We calculate the work function, surface energy and mean nearest-neighbour distance of 14 films with (101) faces with r2SCAN, using the unnamed plane-wave code, and collect the values in the table below.

| crystal | crystal structure | film | work function (eV) | surface energy (J/m²) | mean nearest-neighbour distance (Å) |
|---|---|---|---|---|---|
| ThBiSe(101) | P4/nmm | 11.6 Å | 3.94 | 0.5 | 3.0429 |
| In2Ag(101) | I4/mcm | 11.1 Å | 4.13 | 0.5 | 2.8760 |
| NiIrSn4(101) | P4/mmm | 7.2 Å | 4.33 | 0.7 | 2.6799 |
| CoSn2(101) | I4/mcm | 8.2 Å | 4.37 | 0.8 | 2.5856 |
| CuO(101) | P4_2/mmc | 7.7 Å | 5.39 | 0.8 | 1.8541 |
| VO2(101) | P4_2/mnm | 4.8 Å | 5.36 | 1.0 | 1.7690 |
| Th2Ag(101) | I4/mcm | 9.1 Å | 3.29 | 1.3 | 3.0824 |
| Th2Al(101) | I4/mcm | 11.2 Å | 3.13 | 1.3 | 3.0618 |
| TiAu4(101) | I4/m | 13.5 Å | 5.06 | 1.5 | 2.7498 |
| Zr2Al(101) | I4/mcm | 12.7 Å | 3.62 | 1.8 | 2.8222 |
| Zr2Rh(101) | I4/mcm | 8.4 Å | 3.68 | 1.8 | 2.6530 |
| Zr2Fe(101) | I4/mcm | 8.3 Å | 3.72 | 1.9 | 2.5206 |
| V8Au(101) | I4/mmm | 5.8 Å | 3.86 | 2.7 | 2.4185 |
| TaMoN(101) | P4/nmm | 11.4 Å | 4.65 | 3.4 | 2.1432 |

On the whole, the mean nearest-neighbour distance falls as the work function rises, with some exceptions. The tendency does not hold for TiAu4(101) and V8Au(101). With 5.06 eV against 3.86 eV, TiAu4(101) has the larger work function, yet its mean nearest-neighbour distance is larger: 2.7498 Å against 2.4185 Å. The mean nearest-neighbour distance is largest for Th2Ag(101), at 3.0824 Å, and smallest for VO2(101), at 1.7690 Å.